## Computed gap between filled and empty levels and defect formation energy of selected point defects in crystals that contain sulfur

For 13 point defects in crystals that contain sulfur, the gap between filled and empty levels and defect formation energy given below were obtained from PBE calculations performed in VASP.

```
crystal     crystal structure                                                      defect  gap between filled and empty levels (eV)  defect formation energy (eV)
Mg4TeSeS2                P3m1                         Te-on-Se antisite, cell of 32 atoms                                     1.388                          1.01
ZnCd2S3                Cmc2_1                         Cd-on-Zn antisite, cell of 24 atoms                                     1.282                          0.35
GeS                         –                          S vacancy, sheet, cell of 31 atoms                                     1.027                          1.57
Cd2SeS                    R3m                          Se-on-S antisite, cell of 28 atoms                                     0.627                          0.01
Cu2ZnSnS4                 I-4                           Sn interstitial, cell of 33 atoms                                     0.409                          2.22
Pb7SeS6                  C2/m                            S interstitial, cell of 29 atoms                                     0.386                          1.38
CsGaS2                   C2/c                           Cs interstitial, cell of 33 atoms                                     0.309                          1.06
Cd2HgSeS2                P3m1  Hg-on-Cd antisite (next to 3 S and 1 Se), cell of 24 atoms                                     0.053                          0.99
Zn3Se2S                  P3m1                           Cu interstitial, cell of 25 atoms                                     0.000                          2.47
BaPt2S3              P4_12_12                                Ba vacancy, cell of 23 atoms                                     0.000                          5.16
Zn7HgSe2S6                 Cm                  Zn vacancy (site 5 of 7), cell of 31 atoms                                     0.000                          3.32
MgPb2SeS2                Immm                                Pb vacancy, cell of 29 atoms                                     0.000                          1.92
Cd5Te4S                   R3m                  Cd vacancy (site 4 of 5), cell of 29 atoms                                     0.000                          2.43
```

A larger gap between filled and empty levels generally goes with a lower defect formation energy in this set. The S vacancy in GeS and the Hg-on-Cd antisite in Cd2HgSeS2 run counter to this trend. The gap between filled and empty levels is 1.027 eV for the S vacancy in GeS and 0.053 eV for the Hg-on-Cd antisite in Cd2HgSeS2, whereas the defect formation energy is 1.57 eV and 0.99 eV, so that the defect formation energy of the S vacancy in GeS is higher despite its larger gap between filled and empty levels. Defect energies are for neutral defects, with atoms exchanged against the pure elements.